Listed below are 14 crystals of four elements with their minimum direct gaps. These are calculated values, obtained with LDA in SIESTA. The structures were not relaxed in these calculations but had been relaxed with PBEsol before. The mean atomic mass in the table is not a result of the calculations. It follows directly from the formula.

| crystal | minimum direct gap (eV) | mean atomic mass (u) |
|---|---|---|
| HfSnPb2O6 (P4/m) | 2.269 | 80.76 |
| ZrHfPb2O6 (P4/mmm) | 2.322 | 78.01 |
| AlGa4As4P (Cm) | 0.953 | 63.65 |
| Cs2Ca2BrCl5 (Cmmm) | 4.858 | 60.31 |
| GaIn6BN8 (P-42m) | 0.340 | 55.09 |
| Ba2CaZr3O9 (Cmmm) | 3.338 | 48.83 |
| SrTi2PbO6 (P4/mmm) | 2.001 | 48.65 |
| Ti2GePbO6 (P4/mmm) | 1.813 | 47.16 |
| Ca2ZrHfO6 (P4/mmm) | 3.624 | 44.59 |
| Zn2GeSnO6 (R3) | 1.957 | 41.81 |
| Mg2Zn3CdO6 (P31m) | 1.353 | 37.76 |
| ZrTiMn2O6 (R3) | 1.356 | 34.50 |
| Na2LiCuS2 (P-6m2) | 0.843 | 30.10 |
| Sc2AlGaO6 (Cm) | 3.867 | 28.26 |

In the table, Cs2Ca2BrCl5 has the largest minimum direct gap and GaIn6BN8 the smallest minimum direct gap, with values of 4.858 eV and 0.340 eV respectively. I see no clear relation between the minimum direct gap and the mean atomic mass in this table. Averaged over the 3 crystals that contain calcium, the minimum direct gap is 3.940 eV. For the remaining crystals it is 1.734 eV.